Computed density, longitudinal speed of sound and shear modulus of selected crystals of space group Pm

Values of density, longitudinal speed of sound and shear modulus were computed with PET-OMat-S in UPET for 11 crystals of space group Pm. They are listed below.

| crystal | density (g/cm³) | longitudinal speed of sound (km/s) | shear modulus (GPa) |
|---|---|---|---|
| MgZn3Cd4Te5Se3 | 5.187 | 3.484 | 16.88 |
| Ga2In2SbAs3 | 5.266 | 4.033 | 27.53 |
| TiAl4CoNi2 | 4.853 | 5.619 | 34.96 |
| AlGa2AsN2 | 4.769 | 5.596 | 47.30 |
| ZrHf2NiSi4 | 7.886 | 5.003 | 53.13 |
| MnFe4Co3Pt2 | 11.082 | 4.993 | 67.50 |
| VCo8Si2Ge | 8.186 | 6.406 | 96.03 |
| IrRu3Si4 | 9.187 | 6.296 | 108.73 |
| TaNb3P3N | 7.893 | 6.784 | 116.86 |
| Mn2Fe3Ni4Pt3 | 12.841 | 5.870 | 120.72 |
| CrW3CN3 | 13.691 | 6.339 | 159.11 |

The shear modulus and the longitudinal speed of sound tend to increase together: crystals with a higher shear modulus mostly have a higher longitudinal speed of sound. The trend is broken by MnFe4Co3Pt2 and TiAl4CoNi2. With 67.50 GPa, MnFe4Co3Pt2 has a higher shear modulus than TiAl4CoNi2 with 34.96 GPa, but the longitudinal speed of sound of MnFe4Co3Pt2 (4.993 km/s) is lower than that of TiAl4CoNi2 (5.619 km/s). The same kind of exception occurs for Mn2Fe3Ni4Pt3 and VCo8Si2Ge. Although Mn2Fe3Ni4Pt3 has the higher shear modulus of the two (120.72 GPa against 96.03 GPa), its longitudinal speed of sound is lower: 5.870 km/s against 6.406 km/s. The highest longitudinal speed of sound in the table is that of TaNb3P3N, 6.784 km/s, and the lowest is that of MgZn3Cd4Te5Se3, 3.484 km/s. For the 3 crystals that contain nitrogen, the mean longitudinal speed of sound is 6.240 km/s. The rest have a mean of 5.213 km/s.